We calculate the outward shift of the neighbours and maximum gap near the Fermi level of 11 point defects in crystals that contain copper with PBEsol in the unnamed plane-wave code, and the following table reports the results.

| crystal | crystal structure | defect | mean outward shift of neighbours (Å) | max. gap near the Fermi level (eV) |
|---|---|---|---|---|
| CuAgBr2 | P-4m2 | Ag-on-Cu antisite, cell of 32 atoms | 0.217 | 0.357 |
| GaCuW2O8 | P2 | O vacancy (site 2 of 4), cell of 23 atoms | -0.142 | 0.687 |
| InCuSiSe4 | I-4 | Si vacancy, cell of 34 atoms | -0.521 | 0.915 |
| Cu3AgO2 | R-3m | Ag-on-Cu antisite, cell of 24 atoms | 0.228 | 0.684 |
| GaInCu2O4 | C2/m | Ga vacancy, cell of 31 atoms | 0.324 | 1.013 |
| ThRbCuS3 | Cmcm | Cu vacancy, cell of 35 atoms | 0.213 | 2.104 |
| Ga4InCu3O8 | Pmm2 | Cu vacancy (site 2 of 3), cell of 31 atoms | 0.127 | 0.226 |
| NbCu3S4 | P-43m | Nb vacancy, cell of 31 atoms | -0.146 | 1.085 |
| Cd3Cu2Sn3O8 | C2 | Cd-on-Sn antisite (site 1 of 2), cell of 32 atoms | 0.125 | 0.469 |
| BaCuF4 | Cmc2_1 | F vacancy (site 3 of 4), cell of 23 atoms | -0.093 | 2.287 |
| LiAl10CuO16 | P2/m | Al vacancy (site 2 of 5), cell of 27 atoms | 0.186 | 3.178 |

In this table the maximum gap near the Fermi level and the outward shift of the neighbours show no clear relation. The Ga vacancy in GaInCu2O4 shows the largest outward shift of the neighbours in the table (0.324 Å), while the Si vacancy in InCuSiSe4 shows the smallest (-0.521 Å).